Formation energy, density and mean nearest-neighbour distance of crystals that contain antimony

This section reports the formation energy, density and mean nearest-neighbour distance of 13 crystals that contain antimony. The values were computed at the PBE+D3(BJ) level using SIESTA. The mean atomic mass is determined by the formula and does not depend on the calculations.

\begin{tabular}{lrrrrr}
\hline
crystal & structure & formation energy (eV/atom) & mean atomic mass (u) & density (g/cm³) & mean nearest-neighbour distance (Å) \\
\hline
Al6Ga2SbP7 & Cm & -0.445 & 40.0 & 3.094 & 2.384 \\
Sb2S3 & C2/m & -0.370 & 67.9 & 4.733 & 2.566 \\
Al2Ga2In4SbAs7 & Amm2 & -0.243 & 81.2 & 5.050 & 2.541 \\
Al2Ga2In4Sb3As5 & Amm2 & -0.178 & 87.0 & 5.113 & 2.577 \\
Al3Ga3Sb4As2 & Cm & -0.163 & 77.2 & 4.713 & 2.557 \\
BiSb3Te6 & Cm & -0.156 & 134.0 & 6.814 & 3.059 \\
In7SbAs2P4 & Cm & -0.146 & 85.7 & 5.088 & 2.596 \\
GaIn3Sb2As2 & Pmm2 & -0.116 & 100.9 & 5.463 & 2.648 \\
AlGaIn2Sb3As & Amm2 & -0.107 & 95.8 & 5.197 & 2.620 \\
AlGa3Sb4 & Cm & -0.107 & 90.4 & 5.114 & 2.670 \\
InAlSb2 & F-43m & -0.058 & 96.3 & 4.952 & 2.725 \\
MgSiSb2 & Pna2\_1 & 0.037 & 74.0 & 4.054 & 2.638 \\
Ga3B3Sb4As2 & Cm & 0.152 & 73.2 & 5.657 & 2.298 \\
\hline
\end{tabular}

The table shows a tendency for the mean atomic mass to grow as the mean nearest-neighbour distance grows. The tendency does not hold for MgSiSb2 and Al2Ga2In4Sb3As5. Of the two, MgSiSb2 has the larger mean nearest-neighbour distance, at 2.638 Å compared with 2.577 Å. Its mean atomic mass, however, is lower: 74.0 u compared with 87.0 u. The mean nearest-neighbour distance ranges from 2.298 Å for Ga3B3Sb4As2 to 3.059 Å for BiSb3Te6.